# Calculated gap between filled and empty levels and maximum atomic spin moment for point defects in crystals that contain nitrogen

Values of gap between filled and empty levels and maximum atomic spin moment for 6 point defects in crystals that contain nitrogen. They were calculated in SIESTA with vdW-DF-cx. The calculations use structures relaxed beforehand with PBE.

```json
[
  {"crystal": "Y2Sc2AlN5", "crystal structure": "Cm", "defect": "16.7% Pb", "gap between filled and empty levels (eV)": 0.08, "max. spin moment of an atom (μB)": 0.18},
  {"crystal": "YScAlN3", "crystal structure": "P3m1", "defect": "C-doped, cell of 24 atoms", "gap between filled and empty levels (eV)": 0.00, "max. spin moment of an atom (μB)": 0.38},
  {"crystal": "Al2GaB2N5", "crystal structure": "R3m", "defect": "6.67% C", "gap between filled and empty levels (eV)": 0.00, "max. spin moment of an atom (μB)": 0.43},
  {"crystal": "Al2InN3", "crystal structure": "Cm", "defect": "In vacancy (site 2 of 2), cell of 35 atoms", "gap between filled and empty levels (eV)": 0.09, "max. spin moment of an atom (μB)": 0.63},
  {"crystal": "Si3Ge3N8", "crystal structure": "P-6", "defect": "C-doped, cell of 28 atoms", "gap between filled and empty levels (eV)": 0.15, "max. spin moment of an atom (μB)": 0.69},
  {"crystal": "Sc3AlIn2N6", "crystal structure": "P3m1", "defect": "In vacancy (site 2 of 2), cell of 35 atoms", "gap between filled and empty levels (eV)": 0.15, "max. spin moment of an atom (μB)": 0.81}
]
```

Maximum atomic spin moment ranges from 0.18 μB for Y2Sc2AlN5 with 16.7% Pb to 0.81 μB for the In vacancy in Sc3AlIn2N6. Maximum atomic spin moment and gap between filled and empty levels tend to rise together. Where the maximum atomic spin moment is larger, the gap between filled and empty levels is mostly larger. Al2GaB2N5 with 6.67% C goes against this: its maximum atomic spin moment is larger than that of Y2Sc2AlN5 with 16.7% Pb (0.43 μB against 0.18 μB), yet its gap between filled and empty levels is smaller (0.00 eV against 0.08 eV).